# Exercise on crystals that contain lutetium: maximum zone-centre phonon frequency without LO shift, elastic constant C11, longitudinal speed of sound and Debye temperature

For this exercise we calculated the maximum zone-centre phonon frequency without LO shift, elastic constant C11, longitudinal speed of sound and Debye temperature of 17 crystals that contain lutetium with PET-OMAD-S, using UPET, and collected the results in the table.

```
crystal	max. phonon at Γ, no LO shift (cm⁻¹)	C11 (GPa)	longitudinal speed of sound (km/s)	elastic Debye temperature (K)
LuNi2B2C (I4/mmm)	1305	272.7	5.764	448
LuBSe3 (R-3c)	728	100.1	3.809	223
LuB2 (P6/mmm)	713	406.8	5.998	546
LuMgAlC2 (P-4m2)	643	227.4	6.414	527
Lu3ZrN4 (Pm-3m)	488	435.3	6.188	539
LuCu2Si2 (I4/mmm)	473	187.6	4.951	365
Lu3InP (Pm-3m)	392	182.4	3.735	233
Lu2ZnS4 (spinel)	349	101.8	4.273	248
Lu3ZrP4 (Pm-3m)	298	217.7	4.352	299
LuYAl6 (P4/mmm)	287	136.9	5.527	427
LuRh2 (cubic Laves)	286	234.2	4.525	298
LuS (rock salt)	241	244.5	4.161	234
LuTlS2 (R-3m)	233	67.2	3.102	179
LuPdSb (half-Heusler)	152	146.5	3.800	238
LuTlCu2 (Heusler)	147	114.7	3.283	206
LuIn3 (Cu3Au type)	136	80.6	3.095	171
LuHgSn (half-Heusler)	124	69.4	2.589	80
```

The elastic constant C11 ranges from 67.2 GPa for LuTlS2 to 435.3 GPa for Lu3ZrN4. Compare the elastic constant C11 with the Debye temperature: where one is higher, the other is usually higher too. A counterexample is found in LuS and LuYAl6: 244.5 GPa against 136.9 GPa in elastic constant C11, so LuS has the higher elastic constant C11, but 234 K against 427 K in Debye temperature, so its Debye temperature is lower. A second exception is Lu3InP compared with Lu2ZnS4: the elastic constant C11 of Lu3InP is higher (182.4 GPa against 101.8 GPa), yet its Debye temperature is lower (233 K against 248 K).